# Films with (110) faces and their electron affinity and ionisation energy

The electron affinity and ionisation energy in this table came from PBE calculations run in CP2K, one for each of the 16 films with (110) faces. We did not relax the structures in these runs. That had been done beforehand with LDA.

```
crystal       crystal structure                     film  electron affinity (eV)  ionisation energy (eV)
CdO(110)                      –  14 Å, Cd at the surface                    5.34                    5.67
ZnSe(110)           zinc blende                   11.8 Å                    3.67                    5.55
IrSbS(110)               Pmn2_1                   12.1 Å                    4.61                    4.98
LuPtBi(110)        half-Heusler                    9.2 Å                    3.57                    3.66
In2SbP(110)                   –    9 Å, P at the surface                    4.29                    4.86
InSb(110)           zinc blende                    6.9 Å                    4.41                    4.49
GaCuSe2(110)              I-42d                    7.8 Å                    3.79                    5.00
TiPtGe(110)        half-Heusler                   10.4 Å                    3.94                    4.07
GaSb(110)           zinc blende                   12.8 Å                    3.90                    4.37
TiO2(110)              P4_2/mnm                   16.1 Å                    5.54                    7.27
Ge(110)                    Ia-3          7.3 Å, H-capped                    3.83                    4.46
In2SbAs(110)                  –   9 Å, As at the surface                    3.98                    4.69
BaS(110)              rock salt                    4.4 Å                    1.39                    3.92
ScAlN2(110)                   –   8 Å, Sc at the surface                    2.20                    3.51
AgGaS2(110)               I-42d                    7.9 Å                    4.05                    5.86
MgCd3O4(110)                  –  14 Å, Mg at the surface                    4.61                    5.08
```

On the whole, ionisation energy and electron affinity moved together here. Where the ionisation energy was higher, the electron affinity was mostly larger. An exception we marked was ZnSe(110). Its ionisation energy of 5.55 eV was higher than the 4.49 eV of InSb(110), but its electron affinity of 3.67 eV came out smaller than the 4.41 eV of InSb(110).

AgGaS2(110) and IrSbS(110) broke the pattern too: AgGaS2(110) had the higher ionisation energy, 5.86 eV against 4.98 eV, yet its electron affinity was smaller, 4.05 eV against 4.61 eV. Of all the crystals, TiO2(110) had the highest ionisation energy, 7.27 eV, and ScAlN2(110) had the lowest ionisation energy, 3.51 eV. Among the 3 crystals that contain oxygen, the average ionisation energy was 6.01 eV, against 4.57 eV among all the others.